**Table of minimum direct gap and ionisation energy for films with (001) faces**

For 18 films with (001) faces, minimum direct gap and ionisation energy were calculated with HSEsol using VASP 6.6.1. The results are given below. The geometries are those obtained from an earlier relaxation with PBEsol.

```
crystal         crystal structure                     film  minimum direct gap (eV)  ionisation energy (eV)
LiCl(001)               rock salt                    7.6 Å                      7.1                     8.0
BeO(001)                 P4_2/mnm                    6.7 Å                      6.9                     8.2
PbF2(001)              P2_12_12_1                   16.1 Å                      5.5                     7.5
SnF2(001)              P2_12_12_1                    8.2 Å                      5.3                     6.5
TiGe2O6(001)                   C2                    5.8 Å                      4.1                     8.4
ZnO(001)                rock salt                    6.4 Å                      3.8                     6.2
SrS(001)                        –  15 Å, Sr at the surface                      3.3                     5.3
TiO2(001)                P4_2/mnm                    4.4 Å                      2.9                     6.4
SiGe(001)                    Pmma          5.5 Å, H-capped                      2.7                     5.7
AlGaCu2O4(001)               Pnnm                    5.8 Å                      2.6                     5.8
In3Tl2I5(001)                   –  12 Å, Tl at the surface                      2.1                     5.4
Sr3Cd2S5(001)                   –  15 Å, Cd at the surface                      1.9                     6.5
PbTe(001)               rock salt                    6.4 Å                      1.6                     4.8
SrInP(001)                      –   9 Å, In at the surface                      1.1                     5.0
SnPb2S3(001)                 Immm                   12.4 Å                      1.1                     4.3
RhAsTe(001)                 P2_13                   15.4 Å                      0.7                     5.3
TaAlTeO3(001)                   –  10 Å, Te at the surface                      0.6                     4.7
SnTe(001)               rock salt                    9.4 Å                      0.5                     4.3
```

Minimum direct gap ranges from 0.5 eV for SnTe(001) to 7.1 eV for LiCl(001). Crystals with a higher ionisation energy mostly have a larger minimum direct gap as well. Compare Sr3Cd2S5(001) (ionisation energy 6.5 eV, minimum direct gap 1.9 eV) with SrS(001) (ionisation energy 5.3 eV, minimum direct gap 3.3 eV). Here the crystal with the higher ionisation energy has the smaller minimum direct gap. RhAsTe(001) and PbTe(001) also run counter to the tendency. Of the two, RhAsTe(001) has the higher ionisation energy (5.3 eV versus 4.8 eV), while its minimum direct gap is smaller (0.7 eV versus 1.6 eV).